We compute the transverse speed of sound and minimum direct gap of 12 crystals of four elements with PBE+D3(BJ), using CP2K, and collect the results in the table.

```
crystal     structure  transverse speed of sound (km/s)  minimum direct gap (eV)
Cd2HgSeS2        P3m1                              1.57                      0.2
AlInSbAs         Pmm2                              2.39                      0.2
Cd4TeSeS2          Pm                              1.59                      0.3
Cd3HgSe2S2       Pmm2                              1.56                      0.3
AlGaSbAs          R3m                              2.66                      0.4
ZnCd2SeS2        P3m1                              1.87                      0.7
GaBSbAs           R3m                              3.17                      0.8
GaCu2BSe4         I-4                              2.45                      0.9
AlInAsP          Pmm2                              2.88                      1.0
AlBSbAs           R3m                              3.44                      1.3
MgAlSe2I         P2/m                              1.94                      1.4
AlGaInP3         Imm2                              3.32                      1.5
```

A higher transverse speed of sound tends to go with a larger minimum direct gap in this set. One exception involves GaBSbAs and MgAlSe2I. The transverse speed of sound of GaBSbAs is higher (3.17 km/s against 1.94 km/s), but its minimum direct gap is smaller (0.8 eV against 1.4 eV). A similar exception appears for AlInSbAs and Cd4TeSeS2: the transverse speed of sound of AlInSbAs is higher than that of Cd4TeSeS2 (2.39 km/s against 1.59 km/s), but the minimum direct gap of AlInSbAs is smaller (0.2 eV against 0.3 eV).